Calculated values of work function and surface energy are given for 15 films with (10-10) faces. All calculations were carried out in the unnamed code at the r2SCAN level.

| crystal | crystal structure | film | work function (eV) | surface energy (J/m²) |
|---|---|---|---|---|
| ThInNi(10-10) | P-62m | 12.5 Å | 3.073 | 1.5 |
| CoCuSn2(10-10) | P-3m1 | 6.9 Å | 4.377 | 1.1 |
| Ti2CN(10-10) | R-3m | 5.2 Å | 4.043 | 3.8 |
| TiPdGe(10-10) | P-62m | 7.6 Å | 4.338 | 1.7 |
| V2AlC(10-10) | P6_3/mmc | 5.0 Å | 4.322 | 3.0 |
| YMgAg(10-10) | P-62m | 6.5 Å | 3.064 | 1.2 |
| WMoN2(10-10) | P-3m1 | 4.9 Å | 4.611 | 1.8 |
| Ti3Al2Mo(10-10) | P-3m1 | 3.9 Å | 4.022 | 2.4 |
| NbC(10-10) | NiAs type | 10.8 Å | 3.548 | 2.6 |
| Zn5Au(10-10) | P-62m | 16.5 Å | 3.828 | 1.0 |
| CoPdO2(10-10) | R-3m | 6.6 Å | 5.009 | 2.4 |
| NbAl5(10-10) | P6_322 | 8.7 Å | 3.909 | 1.8 |
| AlAgO2(10-10) | R-3m | 5.0 Å | 4.947 | 1.7 |
| Ti2O(10-10) | CdI2 type | 10.3 Å | 3.759 | 3.0 |
| Mo2C(10-10) | P-31m | 9.0 Å | 4.468 | 3.2 |

Of all entries, CoPdO2(10-10) has the largest work function, at 5.009 eV, and YMgAg(10-10) the smallest, at 3.064 eV. From these values, no systematic dependence of the surface energy on the work function can be identified. Averaged over the 3 crystals that contain oxygen, the work function is 4.572 eV. For the other crystals the average is 3.967 eV. The work function of TiPdGe(10-10) is 4.338 eV and that of V2AlC(10-10) is 4.322 eV, so the two are close in this respect. Their surface energy, however, is 1.7 J/m² and 3.0 J/m² respectively.